The table lists the lattice parameter a, density and formation energy of 9 crystals of space group Imm2 that contain phosphorus. All values were calculated with r2SCAN in GPAW.

```
crystal	a (Å)	density (g/cm³)	formation energy (eV/atom)
Ga3As2P	3.97	4.9	-0.47
Al3PN2	3.33	2.9	-1.10
B3PN2	2.79	3.3	-0.56
Al2GaAsP2	3.92	3.4	-0.64
In3As2P	4.27	5.3	-0.39
In5Sb3P2	4.44	5.4	-0.27
TaNbP2	3.33	8.8	-1.07
In3SbP2	4.31	5.1	-0.31
Al3As2P	3.97	3.3	-0.67
```

The lattice parameter a and the formation energy tend to rise together. Where the lattice parameter a is larger, the formation energy is mostly higher too. Al3As2P does not fit the pattern when set beside B3PN2. Its lattice parameter a is larger (3.97 Å against 2.79 Å). Its formation energy is lower (-0.67 eV/atom against -0.56 eV/atom).

The lattice parameter a averages 4.34 Å over the 3 crystals that contain indium. Over the rest it averages 3.55 Å. The lattice parameter a is largest for In5Sb3P2, with 4.44 Å. It is smallest for B3PN2, with 2.79 Å.